### Computed work function, density of states near the Fermi level and maximum atomic spin moment across films with (110) faces that contain nickel

Below are 7 films with (110) faces that contain nickel with their work function, density of states near the Fermi level and maximum atomic spin moment. All values were calculated in SIESTA 5.4.2 at the PBE level. Geometries: taken from a prior relaxation with PBEsol.

```
crystal,crystal structure,film,work function (eV),DOS within 0.2 eV of the Fermi level (states/eV per atom),max. spin moment of an atom (μB)
NiPd(110),–,"8 Å, Ni at the surface",4.740,1.637,0.9
Ni2Cu3(110),I4/mmm,5.3 Å,4.697,1.109,0.4
MnFe2Ni3(110),Pmmm,8.1 Å,4.623,0.811,3.7
Mn2CoNi(110),P4/mmm,6.1 Å,4.409,1.075,3.5
MnNi(110),CsCl type,6.1 Å,4.388,0.737,3.7
Mn2ZnNi(110),P4/mmm,6.1 Å,4.151,0.537,3.8
VNiP(110),half-Heusler,7.6 Å,4.101,1.036,2.1
```

Where the work function is larger, the density of states near the Fermi level tends to be higher as well. Against the trend, MnNi(110) has a density of states near the Fermi level of 0.737 states/eV per atom, lower than the 1.036 states/eV per atom of VNiP(110), even though its work function of 4.388 eV is larger than the 4.101 eV of VNiP(110). NiPd(110) has the largest work function, at 4.740 eV. VNiP(110) has the smallest, at 4.101 eV.